Computed formation energy, Young's modulus and elastic constant C44 for a set of crystals that contain cobalt

Listed below are 15 crystals that contain cobalt with their formation energy, Young's modulus and elastic constant C44, calculated in MACE at the MACE-MPA-0 level. The mean atomic mass requires no calculation. It is fixed by the formula.

```
crystal,formation energy (eV/atom),mean atomic mass (u),Young's modulus (GPa),C44 (GPa)
Ti3Co3Si2Ge (P-6),-0.73,50,198.86,117
Al5CoRu4 (P4/mmm),-0.65,60,293.70,117
Zr2CoAuSn2 (R3m),-0.55,113,144.05,59
Co3Ni4Si4 (P3m1),-0.44,48,169.02,51
TiNbCo9W (P4mm),-0.17,71,300.99,145
Li4ZnIn2Co (R3m),-0.15,48,74.45,27
TiCo4W (P-6m2),-0.15,78,196.81,57
Fe3CoPt (P4mm),-0.09,84,216.31,119
Fe3Co2Pd7 (P-4m2),-0.05,86,207.10,109
Fe2Co3Pt2 (I4/mmm),-0.04,97,225.10,115
Fe3Co3PtW (P-4m2),-0.01,90,209.43,122
FeCo2Ni4 (R-3m),0.02,58,239.61,81
Co3Pd (Cu3Au type),0.07,71,257.38,129
Co3Cu3Sb2 (P-4m2),0.13,76,138.88,60
Co3Ru2Mo (P3m1),0.16,79,252.79,83
```

TiNbCo9W shows the highest elastic constant C44 in the table, 145 GPa. The lowest elastic constant C44, 27 GPa, belongs to Li4ZnIn2Co. In most cases, a higher Young's modulus goes with a higher elastic constant C44.

Compared with Ti3Co3Si2Ge, FeCo2Ni4 has a higher Young's modulus (239.61 GPa against 198.86 GPa) but an elastic constant C44 that is lower (81 GPa against 117 GPa). This pair runs against the tendency. A mean elastic constant C44 of 119 GPa is found for the 3 crystals that contain platinum, compared with 86 GPa for the rest. A similar Young's modulus does not imply a similar elastic constant C44: Ti3Co3Si2Ge has 198.86 GPa and 117 GPa, TiCo4W has 196.81 GPa and 57 GPa.